Here we have 19 crystals of the CsCl type, and for each one the table lists the heat capacity at 300 K and lattice parameter a, which we calculated with PBEsol in VASP.

```
crystal  isobaric heat capacity at 300 K (J/(K·mol of atoms))  a (Å)
ScRh                                                    23.63  3.187
HfOs                                                    24.22  3.219
GaRu                                                    24.62  2.991
MgSc                                                    24.50  3.564
SrCd                                                    25.76  3.983
LiPb                                                    24.55  3.510
CsI                                                     27.26  4.513
SrMg                                                    25.51  4.132
LuRu                                                    25.18  3.290
LaTl                                                    25.71  3.919
GaRh                                                    24.42  2.996
ScCu                                                    24.77  3.214
YCu                                                     25.18  3.424
MgPd                                                    23.97  3.145
InNi                                                    25.39  3.101
AlCo                                                    21.96  2.823
LiAg                                                    23.68  3.109
SrTl                                                    25.78  4.024
LiMg                                                    23.51  3.412
```

There's a tendency here. Where the lattice parameter a is larger, the heat capacity at 300 K is usually higher as well. If you compare LiMg with GaRu, it goes against the trend. LiMg has the larger lattice parameter a (3.412 Å against 2.991 Å), and still its heat capacity at 300 K (23.51 J/(K·mol of atoms)) is lower than that of GaRu (24.62 J/(K·mol of atoms)). Take the 3 crystals that contain strontium. Their mean heat capacity at 300 K is 25.68 J/(K·mol of atoms). For the remaining crystals it's 24.53 J/(K·mol of atoms).